**Maximum atomic spin moment and gap between filled and empty levels for a set of point defects in crystals that contain cadmium**

For 11 point defects in crystals that contain cadmium, the maximum atomic spin moment and gap between filled and empty levels below were calculated with PBEsol in VASP.

| crystal | crystal structure | defect | max. spin moment of an atom (μB) | gap between filled and empty levels (eV) |
|---|---|---|---|---|
| Zn3CdSeS3 | R3m | Sb-doped, cell of 32 atoms | 0.2 | 0.07 |
| ZnCdSiO4 | I2_12_12_1 | Cd-on-Si antisite, cell of 28 atoms | 0.4 | 0.00 |
| MgTi2CdO6 | R3 | Cd-on-Ti antisite (site 1 of 2), cell of 40 atoms | 0.3 | 0.28 |
| Zn3CdSO3 | Pm | Ag-doped, +1.5% biaxial strain in the (001) plane, cell of 32 atoms | 0.3 | 0.11 |
| MgCdS2 | R3m | As-doped, cell of 28 atoms | 0.3 | 0.16 |
| ZnCdO2 | P3m1 | Cu-doped, −0.75% biaxial strain in the (0001) plane, cell of 36 atoms | 0.6 | 0.00 |
| Ga2CdS4 | I-4 | P-doped, cell of 35 atoms | 0.3 | 0.64 |
| CdCu2SiSe4 | I-4 | 12.5% Mn | 3.7 | 0.00 |
| MgCdTe2 | R3m | 25% V, +0.75% biaxial strain in the (0001) plane | 2.5 | 0.00 |
| Al2CdS4 | I-4 | Al vacancy (site 2 of 2), cell of 34 atoms | 0.4 | 0.14 |
| MnCdS2 | R3m | 25% In | 4.1 | 0.00 |

As a tendency, the gap between filled and empty levels is smaller where the maximum atomic spin moment is larger. Compare the Cd-on-Ti antisite in MgTi2CdO6 and Sb-doped Zn3CdSeS3: the Cd-on-Ti antisite in MgTi2CdO6 has the larger maximum atomic spin moment (0.3 μB, 0.2 μB), but the larger gap between filled and empty levels (0.28 eV, 0.07 eV).